Record of density and longitudinal speed of sound for crystals of space group P4/mmm that contain nitrogen

For 11 crystals of space group P4/mmm that contain nitrogen, the density and longitudinal speed of sound were calculated with PET-MAD-S 1.6 using UPET. The results are tabulated below.

```
crystal  density (g/cm³)  longitudinal speed of sound (km/s)
HfNbN2            11.079                                 5.7
Mg3BN3             2.789                                 8.3
ScAlN2             4.168                                10.6
YAlN2              4.957                                 8.5
Sc2AlN3            4.227                                10.2
ZrTaCN            10.597                                 6.4
ZrHfCN             9.944                                 6.5
HfTiCN             9.521                                 7.2
InBiN2             9.921                                 5.2
Sc2CN              4.018                                 9.1
YScN2              5.112                                 8.2
```

The density ranged from 2.789 g/cm³ for Mg3BN3 up to 11.079 g/cm³ for HfNbN2. In most cases, a crystal with a higher longitudinal speed of sound showed a lower density. Against this tendency, the density of Sc2AlN3 (4.227 g/cm³) was higher than that of Mg3BN3 (2.789 g/cm³), even though Sc2AlN3 had the higher longitudinal speed of sound (10.2 km/s against 8.3 km/s). The 3 crystals that contain hafnium had a mean density of 10.181 g/cm³. The others had a mean of 5.724 g/cm³. These calculations did not show whether all of these crystals can be made. Some of them exist only on paper.